Crystals with the antifluorite structure compared by density and lattice parameter a

The table lists the density and lattice parameter a of 9 crystals with the antifluorite structure, calculated with SevenNet-0 in SevenNet.

\begin{tabular}{lrr}
\hline
crystal & density (g/cm³) & a (Å) \\
\hline
Li2Se & 2.8 & 6.0657 \\
Al2Au & 7.5 & 6.0642 \\
Co2P & 7.1 & 5.1718 \\
Ir2P & 15.8 & 5.5952 \\
Na2Se & 2.5 & 6.8873 \\
Ti2Ni & 5.1 & 5.8525 \\
Rb2Se & 3.1 & 8.1302 \\
Rh2P & 9.1 & 5.5697 \\
In2Sn & 6.0 & 7.2611 \\
\hline
\end{tabular}

Crystals with larger lattice parameters a mostly have lower densities. The trend does not always hold. Ir2P has a larger lattice parameter a than Co2P (5.5952 Å against 5.1718 Å), yet its density is higher: 15.8 g/cm³ compared with 7.1 g/cm³. Ir2P and Rh2P nearly match in lattice parameter a (5.5952 Å and 5.5697 Å), whereas their densities stand clearly apart at 15.8 g/cm³ and 9.1 g/cm³.